# A table of electron affinity, minimum direct gap and ionisation energy for films that contain zinc

The electron affinity, minimum direct gap and ionisation energy in this table came from PBE+D3(BJ) calculations run in GPAW, one for each of the 19 films that contain zinc. The geometries came from an earlier relaxation with PBEsol.

| crystal | crystal structure | film | electron affinity (eV) | minimum direct gap (eV) | ionisation energy (eV) |
|---|---|---|---|---|---|
| MgZn2CdS4(11-20) | P3m1 | 3.9 Å | 3.23 | 3.10 | 6.330 |
| ZnBeO2(110) | I-42d | 9.0 Å | 3.54 | 2.90 | 6.322 |
| CdZnS2(11-20) | P3m1 | 7.9 Å | 3.92 | 2.20 | 6.121 |
| ZnS(110) | zinc blende | 5.7 Å | 3.58 | 2.58 | 6.011 |
| MgZnSe2(11-20) | R3m | 8.2 Å | 3.67 | 2.33 | 5.993 |
| Zn3Se2S(100) | Cmc2_1 | 11.7 Å | 3.67 | 2.21 | 5.884 |
| ZnO(10-10) | wurtzite | 11.2 Å | 4.86 | 0.91 | 5.778 |
| Mg3ZnS4(11-20) | P-6m2 | 10.6 Å | 3.56 | 2.19 | 5.758 |
| Zn2CdSe2S(11-20) | P3m1 | 10.1 Å | 4.00 | 1.74 | 5.742 |
| ZnCdSeS(11-20) | R3m | 12.0 Å | 4.12 | 1.53 | 5.651 |
| ZnCdSe2(11-20) | R3m | 10.3 Å | 4.13 | 1.51 | 5.633 |
| MgZnTe2(11-20) | P3m1 | 8.8 Å | 3.29 | 2.30 | 5.591 |
| MgZn2Te3(11-20) | P3m1 | 8.7 Å | 3.33 | 2.07 | 5.395 |
| ZnPbPN(11-20) | P3m1 | 3.8 Å | 4.72 | 0.70 | 5.327 |
| MgZnHgTe3(11-20) | P3m1 | 9.0 Å | 3.79 | 1.53 | 5.312 |
| Zn3TeSe2(110) | – | 12 Å, Te at the surface | 3.59 | 1.44 | 5.035 |
| ZnTe(10-10) | P6_422 | 13.5 Å | 4.06 | 0.85 | 4.870 |
| Mg4ZnO5(100) | – | 13 Å, Mg at the surface | 4.05 | 0.22 | 4.270 |
| ZnSnBi2(11-20) | R3m | 4.6 Å | 3.86 | 0.61 | 4.237 |

Of all the crystals, MgZn2CdS4(11-20) had the highest ionisation energy, 6.330 eV, and ZnSnBi2(11-20) had the lowest ionisation energy, 4.237 eV. As a tendency rather than a strict rule, the crystals with the larger minimum direct gaps also had the higher ionisation energies. Take MgZn2Te3(11-20) and ZnO(10-10). MgZn2Te3(11-20) had a larger minimum direct gap (2.07 eV vs. 0.91 eV) but a lower ionisation energy (5.395 eV vs. 5.778 eV), which went against the trend. We grouped together the 7 crystals that contain sulfur. Their ionisation energy averaged 5.928 eV, while the other crystals averaged 5.314 eV.